Computed mean nearest-neighbour distance and density across crystals that contain germanium

For 7 crystals that contain germanium, the mean nearest-neighbour distance and density were calculated with r2SCAN using GPAW 26.7.0. The results are given below. The mean atomic mass is not a calculated result but follows from the formula. These calculations do not establish whether all of the crystals can be made. Some of them exist only on paper.

\begin{tabular}{lrrrr}
\hline
crystal & structure & mean nearest-neighbour distance (Å) & density (g/cm³) & mean atomic mass (u) \\
\hline
SiGe & R-3m & 2.398 & 3.9 & 50.4 \\
Sc3GeSn & Pm-3m & 2.707 & 4.3 & 65.2 \\
Ba3Ge4 & Cmmm & 2.928 & 5.2 & 100.4 \\
Si5GeSnC3 & Cm & 1.994 & 4.1 & 36.8 \\
NiPdSiGe & Pm & 2.361 & 7.9 & 66.5 \\
GeSb2Te2S2 & Cm & 2.550 & 4.9 & 90.8 \\
Si2GeC & Cmm2 & 2.064 & 3.9 & 35.2 \\
\hline
\end{tabular}

Crystals with a larger mean nearest-neighbour distance tend to have a higher mean atomic mass. The tendency does not hold for SiGe and NiPdSiGe. Although SiGe has the larger mean nearest-neighbour distance, 2.398 Å compared with 2.361 Å, its mean atomic mass of 50.4 u is lower than the 66.5 u of NiPdSiGe.